The band gaps of crystals that contain mercury from calculation

For 12 crystals that contain mercury, the table gives the band gaps as calculated with LDA in FLEUR. Before the calculations, each structure was relaxed with r2SCAN+D3(BJ). The column of mean atomic mass comes from the formula, not from the calculations.

```
crystal,mean atomic mass (u),band gap (eV)
HgSe (P3_221),139.8,0.75
Hg4Se3S (P-1),133.9,0.84
Hg4Se3S (Cc),133.9,0.94
HgBr2 (R-3m),120.1,1.32
HgCl (CsCl type),118.0,0.00
HgS (zinc blende),116.3,0.00
HgF (zinc blende),109.8,0.00
HgF (rock salt),109.8,0.00
HgO (Pnma),108.3,1.07
HgO (P3_221),108.3,1.13
CdHg3O4 (Pm),97.3,0.50
BaHg2SnO5 (P3m1),81.9,0.00
```

For these crystals, band gap and mean atomic mass are not clearly related.